# Computed maximum shift of a host atom and outward shift of the neighbours for point defects in crystals that contain arsenic

This table holds maximum shift of a host atom and outward shift of the neighbours for 12 point defects in crystals that contain arsenic, all calculated in Quantum ESPRESSO 7.5 at the PBEsol level.

```
crystal      crystal structure                                                                         defect  max. shift of a host atom (Å)  mean outward shift of neighbours (Å)
Ga6Sb2AsP3                  Pm                               Sb-on-P antisite (site 3 of 3), cell of 24 atoms                          0.224                                  0.17
KZnAs                 P6_3/mmc                                            As-on-Zn antisite, cell of 24 atoms                          0.140                                  0.14
Al4Ga2As5P                P3m1                              As-on-Ga antisite (site 1 of 2), cell of 36 atoms                          0.206                                  0.13
Rh2As             antifluorite                                            As-on-Rh antisite, cell of 24 atoms                          0.126                                  0.13
NaZnAs                  P4/nmm  As-on-Zn antisite, +2.25% biaxial strain in the (001) plane, cell of 24 atoms                          0.116                                  0.08
TaAs                    I4_1md                                            Ta-on-As antisite, cell of 36 atoms                          0.213                                  0.07
Al2In2As3P                 R3m                      P-on-Al antisite (next to 1 As and 3 P), cell of 32 atoms                          0.177                                  0.00
In2AsP                    P3m1                      P-on-In antisite (next to 1 As and 3 P), cell of 36 atoms                          0.223                                 -0.14
Ga2In2AsP3                 R3m                                     Ga vacancy (next to 4 P), cell of 31 atoms                          0.521                                 -0.18
Ga2In3As2P3                R3m                           As vacancy (next to 3 Ga and 1 In), cell of 29 atoms                          0.707                                 -0.19
InAs                  wurtzite           In vacancy, +2% biaxial strain in the (0001) plane, cell of 35 atoms                          0.414                                 -0.24
In4Sb2AsP                 Pmm2                                     Sb vacancy (site 2 of 2), cell of 31 atoms                          0.729                                 -0.30
```

A larger maximum shift of a host atom generally goes with a smaller outward shift of the neighbours, though not in every case. An exception: the Sb-on-P antisite in Ga6Sb2AsP3 has a larger maximum shift of a host atom than the As-on-Zn antisite in NaZnAs (0.224 Å, 0.116 Å), while its outward shift of the neighbours of 0.17 Å is larger than the 0.08 Å of the As-on-Zn antisite in NaZnAs. With maximum shift of a host atom of 0.224 Å and 0.223 Å, the Sb-on-P antisite in Ga6Sb2AsP3 and the P-on-In antisite in In2AsP are near twins in that respect. In outward shift of the neighbours they differ: 0.17 Å and -0.14 Å. Of all entries, the Sb-on-P antisite in Ga6Sb2AsP3 shows the largest outward shift of the neighbours (0.17 Å) and the Sb vacancy in In4Sb2AsP the smallest (-0.30 Å). The 6 crystals that contain indium have a mean outward shift of the neighbours of -0.17 Å. The others average 0.12 Å.